For 6 point defects in crystals that contain magnesium, the table shows the substitution energy and maximum gap near the Fermi level. These were obtained from PBEsol calculations in Quantum ESPRESSO.

| crystal | crystal structure | defect | substitution energy (eV) | max. gap near the Fermi level (eV) |
|---|---|---|---|---|
| MgGa2O4 | Imma | In-doped, cell of 28 atoms | 1.169 | 2.478 |
| Mg2SiSnN4 | I-4 | Zn-doped, cell of 32 atoms | 1.423 | 1.980 |
| MgIBr | – | S-doped, sheet, cell of 36 atoms | 1.738 | 3.523 |
| MgCdSeS | R3m | P-doped, cell of 28 atoms | 2.669 | 1.170 |
| MgZnO2 | Pm | H-doped, cell of 32 atoms | 5.513 | 2.172 |
| MgSiO3 | R-3 | Bi-doped, cell of 40 atoms | 8.681 | 3.373 |

In this table, the maximum gap near the Fermi level and the substitution energy show no clear relation. The substitution energy averages 5.121 eV over the 3 crystals that contain oxygen. Over the rest it averages 1.943 eV.

The defects are neutral. Their energies are for atoms exchanged with the pure elements.